Below are calculated values for 16 sheets that contain bismuth. The table gives the energy above the bulk, mean nearest-neighbour distance and layer spacing, computed with PET-OMAD-S+D3(BJ) in UPET.

| crystal | form | energy above the bulk (J/m²) | mean nearest-neighbour distance (Å) | layer spacing (Å) |
|---|---|---|---|---|
| Bi2Sb2Te2SeS3 | 2 layers | 0.63 | 2.76 | 9.26 |
| Bi2Se3 | 3 layers | 0.65 | 2.86 | 9.30 |
| BiSbS3 | 3 layers | 0.57 | 2.71 | 8.90 |
| Bi2S2O | 2 layers | 0.92 | 2.48 | 13.60 |
| Bi2S3 | 2 layers | 0.57 | 2.75 | 8.95 |
| BiSb3Te4Se2 | 2 layers | 0.72 | 2.95 | 9.64 |
| BiSbTeSe2 | 3 layers | 0.71 | 2.87 | 9.37 |
| ZnBi2Se4 | 2 layers | 0.69 | 2.74 | 12.27 |
| Bi2Te3 | 2 layers | 0.71 | 3.06 | 9.94 |
| BiSbTe3 | 3 layers | 0.76 | 3.02 | 9.83 |
| Bi2Sb2Te3S3 | 2 layers | 0.65 | 2.79 | 9.37 |
| CaBiS2F | 2 layers | 0.89 | 2.48 | 13.46 |
| BiSb3Te6 | 2 layers | 0.79 | 2.99 | 9.80 |
| Bi2TeSe2 | 3 layers | 0.68 | 2.91 | 9.40 |
| Bi2Sb4Te9 | 2 layers | 0.78 | 3.00 | 9.81 |
| BiSbSe3 | 3 layers | 0.68 | 2.83 | 9.26 |

The energy above the bulk and the layer spacing tend to rise together. A higher energy above the bulk usually comes with a larger layer spacing. BiSb3Te6 and ZnBi2Se4 go against this. BiSb3Te6 has a higher energy above the bulk (0.79 J/m² against 0.69 J/m²), yet its layer spacing is smaller (9.80 Å against 12.27 Å). The 9 crystals that contain antimony have a mean layer spacing of 9.47 Å. The others have a mean of 10.99 Å.